Calculated mean nearest-neighbour distance and density for crystals of two elements

Below you'll find mean nearest-neighbour distance and density of 10 crystals of two elements, as calculated with MACE-MPA-0 in MACE 0.3.16. Unlike the other columns, the mean atomic mass follows from the formula alone.

```
crystal,structure,mean atomic mass (u),mean nearest-neighbour distance (Å),density (g/cm³)
HgS,NiAs type,116.33,2.80,8.764
TaZn3,Cu3Au type,94.27,2.78,10.285
ZnSe,P6_3mc,72.18,2.49,5.040
GaAu2,P6_3/mmc,154.55,2.74,14.485
Cu2Ir,I4/mmm,106.44,2.60,13.648
ZrNi,Cmcm,74.96,2.65,7.392
Nb3Pt4,I4/mmm,151.29,2.74,14.921
Al2Cu,P-3m1,39.17,2.59,4.419
TiO2,Fd-3m,26.62,1.82,1.778
CrNi4,I4/m,57.35,2.48,8.593
```

In general, a higher mean atomic mass comes with a larger mean nearest-neighbour distance in this table. Compare GaAu2 with HgS: GaAu2 has the higher mean atomic mass, 154.55 u against 116.33 u, while its mean nearest-neighbour distance of 2.74 Å is smaller than the 2.80 Å of HgS. For TiO2 the mean nearest-neighbour distance is 1.82 Å, the smallest in the set, whereas HgS reaches 2.80 Å, the largest.